# Calculated values of maximum shift of a host atom and defect formation energy for point defects in crystals that contain oxygen

Here I collect 9 point defects in crystals that contain oxygen and give their maximum shift of a host atom and defect formation energy, each calculated with AM05 using SIESTA 5.4.2.

<table>
<tr><th>crystal</th><th>crystal structure</th><th>defect</th><th>max. shift of a host atom (Å)</th><th>defect formation energy (eV)</th></tr>
<tr><td>ZrTiPb2O6</td><td>Pmm2</td><td>O vacancy (next to 2 Ti), cell of 29 atoms</td><td>0.241</td><td>4.58</td></tr>
<tr><td>K2PO3F</td><td>Pnma</td><td>K vacancy (8-fold site), cell of 27 atoms</td><td>0.255</td><td>4.87</td></tr>
<tr><td>TiSiO4</td><td>P2</td><td>O vacancy (site 4 of 6), cell of 35 atoms</td><td>0.396</td><td>4.96</td></tr>
<tr><td>Li6BrClO2</td><td>P4/mmm</td><td>Li vacancy (10-fold site), cell of 29 atoms</td><td>0.130</td><td>3.81</td></tr>
<tr><td>ZrSi3O8</td><td>Cmmm</td><td>O vacancy (next to 3 Si), cell of 23 atoms</td><td>0.142</td><td>5.98</td></tr>
<tr><td>BaPbSO6</td><td>F-43m</td><td>Ba vacancy, cell of 35 atoms</td><td>0.517</td><td>7.02</td></tr>
<tr><td>ZrHf3O8</td><td>Pmmm</td><td>O vacancy (site 1 of 4), cell of 23 atoms</td><td>0.053</td><td>7.11</td></tr>
<tr><td>BaSnO3</td><td>P4/mmm</td><td>O vacancy (site 2 of 2), −3% biaxial strain in the (001) plane, cell of 29 atoms</td><td>0.706</td><td>3.85</td></tr>
<tr><td>SnO2</td><td>I-42d</td><td>Sn vacancy, cell of 23 atoms</td><td>0.807</td><td>6.33</td></tr>
</table>

In this table I see no clear relation between the maximum shift of a host atom and the defect formation energy. I find the largest maximum shift of a host atom for the Sn vacancy in SnO2, 0.807 Å, and the smallest for the O vacancy in ZrHf3O8, 0.053 Å.

Each defect is neutral, and its energy is taken relative to the pure elements with which atoms are exchanged.